The workflow computed effective electron mass, electronic permittivity and static permittivity for 12 crystals that contain silicon. It used PBE as the method and Quantum ESPRESSO 7.5 as the program. The results are collected in the following table.

| crystal | electron mass (mₑ) | electronic relative permittivity | static relative permittivity |
|---|---|---|---|
| ZrSi4GeN8 (I-4) | 0.46 | 5.7 | 15 |
| GeSiC2 (P6_3mc) | 0.38 | 7.5 | 11 |
| LiSiGeN3 (Cm) | 0.41 | 4.7 | 10 |
| NaSiGeN3 (Cm) | 0.37 | 4.6 | 9 |
| MgSiO3 (C2/c) | 0.43 | 2.8 | 7 |
| KAgSiF6 (F-43m) | 0.61 | 2.0 | 7 |
| Si2N2O (Cmc2_1) | 0.45 | 3.4 | 6 |
| K2SiF6 (Fm-3m) | 0.58 | 1.9 | 6 |
| Cs2SiF6 (Fm-3m) | 0.52 | 2.0 | 6 |
| SiGe3O8 (C2) | 0.52 | 2.7 | 5 |
| SiO2 (P3_221) | 0.51 | 2.4 | 5 |
| SiO2 (P3_121) | 0.51 | 2.4 | 5 |

Sorting by electronic permittivity gives a rough picture of the effective electron mass. Crystals with a higher electronic permittivity mostly have a smaller effective electron mass. ZrSi4GeN8 and NaSiGeN3 are an example of an exception. Although the electronic permittivity of ZrSi4GeN8 is higher, at 5.7 against 4.6, its effective electron mass is larger, at 0.46 mₑ against 0.37 mₑ. Averaged over the 3 crystals that contain fluorine, the effective electron mass is 0.57 mₑ. Averaged over the others, it is 0.45 mₑ. Of all crystals in the table, KAgSiF6 has the largest effective electron mass, with 0.61 mₑ. NaSiGeN3 has the smallest, with 0.37 mₑ.